Calculated minimum direct gaps for crystals of space group I-4m2

For 8 crystals of space group I-4m2 we calculated the minimum direct gaps with SCAN in GPAW 26.7.0, and the results are gathered in the table below. Structure relaxation was done separately with r2SCAN before the calculations shown here. The mean atomic mass in the table was not calculated but simply worked out from each formula.

```
crystal     mean atomic mass (u)  minimum direct gap (eV)
Sc2H2C                      20.8                      1.8
In2H2C                      48.7                      1.3
Al3AsP2                     36.3                      2.2
Y2H2C                       38.4                      1.5
LaTaSiGeO8                  45.7                      3.5
YTaSiGeO8                   41.5                      4.0
LuTaSiGeO8                  48.7                      4.0
Lu2H2C                      72.8                      1.6
```

Taken as a group, the 3 crystals that contain germanium have a mean minimum direct gap of 3.8 eV, the others one of 1.7 eV. Knowing the mean atomic mass of a crystal here does not tell you much about its minimum direct gap, since the two are not related in any obvious way.